The mean nearest-neighbour distance, density and formation energy shown here for 7 crystals that contain copper are calculated values. SevenNet was used, with SevenNet-l3i5 as the method. The mean atomic mass is derived from the formula of each crystal rather than calculated.

| crystal | structure | mean atomic mass (u) | mean nearest-neighbour distance (Å) | density (g/cm³) | formation energy (eV/atom) |
|---|---|---|---|---|---|
| Co3CuAg2Ir6 | Pm | 134 | 2.583 | 16.1 | 0.13 |
| Cu2AgSn2 | P3m1 | 94 | 2.690 | 8.2 | 0.04 |
| FeCu2SnSe4 | I-42m | 77 | 2.450 | 5.5 | −0.27 |
| Cu2HgGeS4 | I-42m | 66 | 2.330 | 5.4 | −0.29 |
| BeCu4O6 | R-3m | 33 | 1.894 | 4.6 | −0.75 |
| CuSiO3 | Pmn2_1 | 28 | 1.667 | 3.4 | −1.67 |
| BaSrCuO3 | C2/m | 56 | 2.196 | 5.7 | −2.01 |

The highest density in the table is found for Co3CuAg2Ir6 (16.1 g/cm³), the lowest for CuSiO3 (3.4 g/cm³). A tendency can be seen for the density to be higher in crystals whose mean atomic mass is higher.

This does not hold for every pair. FeCu2SnSe4 has a higher mean atomic mass than BaSrCuO3 (77 u against 56 u), but a lower density (5.5 g/cm³ against 5.7 g/cm³). The lower density of FeCu2SnSe4 compared with BaSrCuO3 comes from the room its atoms take up: 23.5 Å³ per atom, against 16.3 Å³. Its atoms are heavier, but density is the mean atomic mass over the volume per atom, and here the difference in volume dominates. A mean density of 4.6 g/cm³ is found for the 3 crystals that contain oxygen, compared with 8.8 g/cm³ for the rest.